The elastic constant C33, elastic constant C44, volume per atom and elastic constant C12 given here for 8 crystals of space group P4/mmm that contain copper were calculated, with MACE-MPA-0 as the method and MACE as the code.

```
crystal     C33 (GPa)  C44 (GPa)  volume per atom (Å³)  C12 (GPa)
Al2CuRu           250       88.8                13.414      107.3
Al3Cu2Pt          224       77.4                13.719      140.9
TiAlCu2           200       96.7                13.678      101.9
Zn3Ni2Cu          154       93.0                12.386       75.7
Ti2CuRh           152       64.2                14.695      146.4
Sr3Fe2CuO6        140       33.6                14.223      103.4
Al4CuAg            74       27.1                18.409       33.3
InCuSn2            61        8.3                23.490       53.8
```

As a rule, the elastic constant C44 tends to be lower where the volume per atom is larger. Against the tendency, the elastic constant C44 of TiAlCu2 is higher than that of Al2CuRu (96.7 GPa against 88.8 GPa), even though TiAlCu2 has the larger volume per atom (13.678 Å³ against 13.414 Å³).